### Crystals that contain nickel: densities of states near the Fermi level

For 16 crystals that contain nickel, the densities of states near the Fermi level below were calculated with PBEsol in SIESTA. Structure relaxation was done separately, with PBE. Mean atomic masses are taken from the formula and were not calculated.

| crystal | DOS within 0.2 eV of the Fermi level (states/eV per atom) | mean atomic mass (u) |
|---|---|---|
| Ni2PdPtSi4 (Pm) | 0.30 | 66.40 |
| Ni4Si3Ge (Pm) | 0.30 | 48.96 |
| NiPtGe (I-4m2) | 0.33 | 108.80 |
| Al2NiPt (Pmn2_1) | 0.36 | 76.93 |
| Al4Ni (R-3m) | 0.39 | 33.32 |
| NiCu7 (Im-3m) | 0.43 | 62.94 |
| CoNiB2 (Pmn2_1) | 0.47 | 34.81 |
| ZnNiSn8 (C222) | 0.49 | 107.38 |
| LaYNi2S6 (P4/mmm) | 0.57 | 53.76 |
| LaYNi2Se6 (P4/mmm) | 0.59 | 81.90 |
| Ni4SiGe (P-6m2) | 0.61 | 55.91 |
| CoNiO2 (R-3m) | 0.68 | 37.41 |
| MnFeNi5Pt (Pmmm) | 0.71 | 74.92 |
| Fe2CoNi (Pmmm) | 1.00 | 57.33 |
| LuNi5 (P6/mmm) | 1.05 | 78.07 |
| Zr2Ni (I4/mcm) | 1.10 | 80.38 |

The density of states near the Fermi level of LaYNi2Se6 is 0.59 states/eV per atom, that of Zr2Ni 1.10 states/eV per atom, although their mean atomic mass is nearly the same (81.90 u against 80.38 u). No clear trend links mean atomic mass and density of states near the Fermi level across these crystals.